Band gaps in crystals of space group F-43m, calculated values

Values of band gaps for 16 crystals of space group F-43m. They were calculated in GPAW with rSCAN. The calculations use structures relaxed beforehand with r2SCAN. Unlike the other columns, the mean atomic mass is derived from the formula.

| crystal | band gap (eV) | mean atomic mass (u) |
|---|---|---|
| Zn2AuGe | 0.00 | 100.09 |
| Au4PbBi | 0.00 | 200.68 |
| AlMo4S8 | 0.00 | 51.33 |
| GeSn14C | 0.00 | 109.16 |
| LaScAl4 | 0.00 | 48.63 |
| Li2AuGe | 0.00 | 70.87 |
| TiMnAlPt | 0.41 | 81.22 |
| NaLuCo4O8 | 1.72 | 40.12 |
| NaLaCo4O8 | 1.73 | 37.54 |
| NaYCo4O8 | 1.75 | 33.97 |
| NaLiSiH6 | 2.08 | 7.12 |
| CaZrHfPbO6 | 3.60 | 61.30 |
| KBaNbSnO6 | 3.74 | 48.40 |
| TlClO4 | 5.26 | 50.64 |
| NaClO4 | 5.29 | 20.41 |
| CsClO4 | 6.33 | 38.73 |

Mean band gap: 5.63 eV for the 3 crystals that contain chlorine, 1.16 eV for the rest. There is a tendency here. Crystals with a larger band gap usually have a lower mean atomic mass. An example that breaks the trend is TlClO4, whose band gap of 5.26 eV is larger than the 1.73 eV of NaLaCo4O8, but whose mean atomic mass of 50.64 u is higher than the 37.54 u of NaLaCo4O8.